The values in the table are computed ones: the formation energy, lattice parameter a and elastic constant C13 of 9 crystals of space group P-3m1, from r2SCAN+D3(BJ) runs in the unnamed plane-wave code.

```json
[
  {"crystal": "ScGaAu2O4", "formation energy (eV/atom)": -1.874, "a (Å)": 3.10, "C13 (GPa)": 116},
  {"crystal": "GaInCu2O4", "formation energy (eV/atom)": -1.368, "a (Å)": 3.12, "C13 (GPa)": 114},
  {"crystal": "AlInCu2O4", "formation energy (eV/atom)": -1.704, "a (Å)": 3.05, "C13 (GPa)": 113},
  {"crystal": "LuInCu2O4", "formation energy (eV/atom)": -1.949, "a (Å)": 3.36, "C13 (GPa)": 108},
  {"crystal": "ScGaAu2S4", "formation energy (eV/atom)": -0.999, "a (Å)": 3.66, "C13 (GPa)": 59},
  {"crystal": "ScGaAu2Se4", "formation energy (eV/atom)": -0.750, "a (Å)": 3.84, "C13 (GPa)": 48},
  {"crystal": "PdTeSe", "formation energy (eV/atom)": -0.310, "a (Å)": 3.91, "C13 (GPa)": 46},
  {"crystal": "NbTeSe", "formation energy (eV/atom)": -0.712, "a (Å)": 3.58, "C13 (GPa)": 16},
  {"crystal": "ZrTeSe", "formation energy (eV/atom)": -1.311, "a (Å)": 3.88, "C13 (GPa)": 11}
]
```

Most crystals with a larger lattice parameter a show a lower elastic constant C13, but this holds as a tendency rather than a rule. Compare ScGaAu2Se4 with NbTeSe. Although ScGaAu2Se4 has a larger lattice parameter a (3.84 Å versus 3.58 Å), its elastic constant C13 is higher (48 GPa versus 16 GPa). If we split the table into the 4 crystals that contain oxygen and the rest, the mean elastic constant C13 comes out at 113 GPa and 36 GPa respectively.